For 13 crystals of space group R3m, we calculate the minimum direct gaps with G0W0@PBE, running the calculations in VASP, and collect the results in the table below. The atomic positions and cell shapes are relaxed beforehand with PBEsol. The mean atomic mass is simple arithmetic on the formula, not an output of the calculations.

| crystal | mean atomic mass (u) | minimum direct gap (eV) |
|---|---|---|
| CaTiO3 | 27.19 | 4.7 |
| Al2AsP | 39.96 | 3.0 |
| YScN2 | 40.47 | 3.1 |
| Al5As3P2 | 42.16 | 3.0 |
| SiSnC2 | 42.70 | 2.9 |
| Na2Li2TeSe | 44.41 | 3.6 |
| InGaZnO4 | 44.85 | 2.8 |
| SrZrO3 | 45.37 | 5.5 |
| KNbS3 | 45.64 | 2.2 |
| Ga3InP4 | 55.99 | 1.9 |
| MgHgTe2 | 120.02 | 0.8 |
| TlBiTeSe | 154.98 | 0.5 |
| Tl3SbTe3 | 159.67 | 0.5 |

The table shows an opposing tendency: a higher mean atomic mass usually goes with a smaller minimum direct gap. The trend does not hold for SrZrO3 and Al2AsP. The mean atomic mass of SrZrO3 (45.37 u) exceeds that of Al2AsP (39.96 u), while the minimum direct gap of SrZrO3 (5.5 eV) is larger than the 3.0 eV of Al2AsP. The 3 crystals that contain oxygen have a mean minimum direct gap of 4.3 eV, while the others average 2.1 eV. Compare InGaZnO4 and SrZrO3: almost equal in mean atomic mass (44.85 u and 45.37 u), they part ways in minimum direct gap (2.8 eV and 5.5 eV).